Crystals of space group I4mm that contain nickel, calculated Young's modulus and formation energy

This table covers 16 crystals of space group I4mm that contain nickel. Listed are Young's modulus and formation energy, calculated at the PET-OMat-S level with UPET 0.3.1.

```
crystal         Young's modulus (GPa)  formation energy (eV/atom)
Cs2NiBrCl5                       11.1                       -1.34
Al4CoNiPt2                      132.4                       -0.79
BaNi2AsP                         75.7                       -0.71
LaAl3Ni                         111.7                       -0.56
SrNiGe3                          90.7                       -0.46
Ni2Pt2Si3Ge                     139.2                       -0.42
Fe2Co2NiPt3                     162.5                       -0.08
MnFe2CoNi6Pd6                   184.8                       -0.06
Fe2Co2Ni3Pt                     183.3                       -0.05
Mn4Fe3Co4Ni4Cu                  157.1                       -0.02
Fe2Co2Ni3                       197.6                       -0.01
MnFeNi                          161.6                        0.02
CoNiPd                          212.4                        0.02
CoNi2Pd2                        196.9                        0.03
Fe2Ni2Ru                        213.6                        0.06
CoNiRu                          279.2                        0.14
```

Young's modulus and formation energy tend to rise together: where Young's modulus is higher, formation energy is usually higher. MnFe2CoNi6Pd6 and MnFeNi do not fit this pattern. Young's modulus is higher for MnFe2CoNi6Pd6 (184.8 GPa against 161.6 GPa), while its formation energy is lower (-0.06 eV/atom against 0.02 eV/atom).